Listed below are 9 crystals of two elements together with their minimum direct gaps, as calculated with PBE0@PBE using GPAW 26.7.0. Before these calculations, all structures were relaxed with PBE+D3(BJ). The column with the mean atomic mass is derived from the formula and not from any calculation.

| crystal | mean atomic mass (u) | minimum direct gap (eV) |
|---|---|---|
| ZrI4 (C2/c) | 119.76 | 3.591 |
| InSe (C2/m) | 96.90 | 2.259 |
| CdBr2 (R-3m) | 90.74 | 4.756 |
| SnS2 (CdI2 type) | 60.94 | 3.260 |
| GaS (R-3m) | 50.89 | 2.907 |
| SnO2 (P6_3mc) | 50.24 | 3.846 |
| Nb2O5 (C2/m) | 37.97 | 5.586 |
| AlCl3 (C2/m) | 33.33 | 7.447 |
| GeC3 (Pmm2) | 27.17 | 1.964 |

The mean atomic mass and the minimum direct gap show no clear relation in this table. Among these crystals, AlCl3 has the largest minimum direct gap, at 7.447 eV, and GeC3 the smallest, at 1.964 eV.